This table gives calculated values of volume per atom and density for 13 crystals of space group I4_1md. The calculations were done with SevenNet-0 in SevenNet 0.13.0. The mean atomic mass in the table is not a result of the calculations. It follows directly from the chemical formula.

| crystal | mean atomic mass (u) | volume per atom (Å³) | density (g/cm³) |
|---|---|---|---|
| TiVO4 | 27.13 | 10.563 | 4.3 |
| HfTiO4 | 48.39 | 11.724 | 6.9 |
| LaPtSi | 120.69 | 22.388 | 9.0 |
| HfSnO4 | 60.20 | 12.703 | 7.9 |
| WP | 107.41 | 14.644 | 12.2 |
| TaN | 97.48 | 10.975 | 14.7 |
| TiMoN | 52.61 | 12.471 | 7.0 |
| TaCrO4 | 49.49 | 11.354 | 7.2 |
| NbP | 61.94 | 16.197 | 6.3 |
| NbBi | 150.94 | 24.150 | 10.4 |
| WAs | 129.38 | 16.597 | 12.9 |
| FeMoB2 | 43.35 | 9.445 | 7.6 |
| TaAlS4 | 56.03 | 20.140 | 4.6 |

In most cases, a crystal whose mean atomic mass is higher also has a higher density. Compare NbP with FeMoB2. Although NbP has the higher mean atomic mass of the two (61.94 u and 43.35 u), its density of 6.3 g/cm³ is lower than the 7.6 g/cm³ of FeMoB2. The volume per atom explains this result. For NbP it is 16.197 Å³, and for FeMoB2 it is 9.445 Å³. As density is mean atomic mass divided by volume per atom, the roomier packing of NbP makes it the less dense crystal, despite its heavier atoms. We see this again for NbBi and TaN. Here NbBi has the higher mean atomic mass, 150.94 u compared with 97.48 u for TaN. Even so, its density is lower, at 10.4 g/cm³ as opposed to 14.7 g/cm³. NbBi has heavier atoms than TaN, yet it is the less dense of the two. Its atoms take up more room, at 24.150 Å³ compared with 10.975 Å³, and since density is mean atomic mass over volume per atom, that is enough to account for it. The density ranges from 4.3 g/cm³ for TiVO4 up to 14.7 g/cm³ for TaN.